Work function, surface energy and net spin moment per atom across films with (0001) faces

For 7 films with (0001) faces, I give the work function, surface energy and net spin moment per atom below. These are calculated values, obtained with PBE as implemented in SIESTA 5.4.2.

| crystal | crystal structure | film | work function (eV) | surface energy (J/m²) | net moment per atom (μB) |
|---|---|---|---|---|---|
| Fe4CoNi2(0001) | R-3m | 11.5 Å | 3.5 | 2.441 | 2.081 |
| Co3Ir(0001) | P6_3/mmc | 4.1 Å | 4.8 | 2.440 | 1.562 |
| FeCo2(0001) | CdI2 type | 12.3 Å | 4.7 | 2.569 | 2.006 |
| Fe3Co2(0001) | R-3m | 4.1 Å | 4.0 | 2.865 | 2.382 |
| Mn3Ge(0001) | P6_3/mmc | 8.3 Å | 4.3 | 1.962 | 1.572 |
| Ni(0001) | hcp | 18.4 Å | 4.8 | 2.276 | 0.652 |
| NiIr2(0001) | CdI2 type | 12.8 Å | 5.5 | 2.350 | 0.283 |

On the whole, a larger work function mostly comes with a smaller net spin moment per atom here. FeCo2(0001) and Mn3Ge(0001) do not fit the tendency. With 4.7 eV against 4.3 eV, FeCo2(0001) has the larger work function, while its net spin moment per atom of 2.006 μB is larger than the 1.572 μB of Mn3Ge(0001). The crystals that contain cobalt, 4 in number, average 2.008 μB in net spin moment per atom, while the rest average 0.836 μB.